The following substitution energy and distance to the site's neighbours values were obtained from unnamed-code calculations with PBE+D3(BJ). The set comprised 15 bismuth-doped crystals that contain sulfur.

| crystal | crystal structure | defect | substitution energy (eV) | mean distance to neighbours (Å) |
|---|---|---|---|---|
| Zr2TeSe2S | P3m1 | Bi-doped, cell of 48 atoms | 0.94 | 3.265 |
| InSbTe2S | R3m | Bi-doped, cell of 35 atoms | 0.94 | 3.121 |
| ZrSnSe2S2 | P2/m | Bi-doped, cell of 24 atoms | 1.05 | 3.033 |
| NbMoS4 | Cm | Bi-doped, cell of 36 atoms | 1.80 | 2.953 |
| In4Se3S | P3m1 | Bi-doped, cell of 32 atoms | 2.02 | 2.919 |
| TaMoSe2S2 | P3m1 | Bi-doped, cell of 24 atoms | 1.96 | 2.890 |
| Mo4Se3S5 | P3m1 | Bi-doped, cell of 36 atoms | 2.44 | 2.887 |
| WS2 | P6_3/mmc | Bi-doped, cell of 24 atoms | 3.02 | 2.874 |
| WMo3Se3S5 | Pm | Bi-doped, cell of 24 atoms | 1.99 | 2.873 |
| Pt2TeSeS2 | Pm | Bi-doped, cell of 48 atoms | 0.04 | 2.731 |
| PtSnS4 | P-3m1 | Bi-doped, +2% biaxial strain in the (0001) plane, cell of 24 atoms | 1.21 | 2.715 |
| WMo3Se6S2 | Cm | Bi-doped, cell of 24 atoms | 5.35 | 2.715 |
| W2SeS3 | C2/m | Bi-doped, cell of 24 atoms | 5.98 | 2.673 |
| TaNbW2S8 | Cm | Bi-doped, cell of 24 atoms | 4.51 | 2.666 |
| WMoSeS3 | P3m1 | Bi-doped, cell of 24 atoms | 5.76 | 2.634 |

Crystals with a larger distance to the site's neighbours generally had a lower substitution energy. Bi-doped NbMoS4 and Bi-doped Pt2TeSeS2 went against this trend. Bi-doped NbMoS4 had the larger distance to the site's neighbours of the two (2.953 Å against 2.731 Å), yet its substitution energy was higher: 1.80 eV against 0.04 eV.

The energies listed were for neutral defects, referenced to the pure elements as the source and sink of atoms.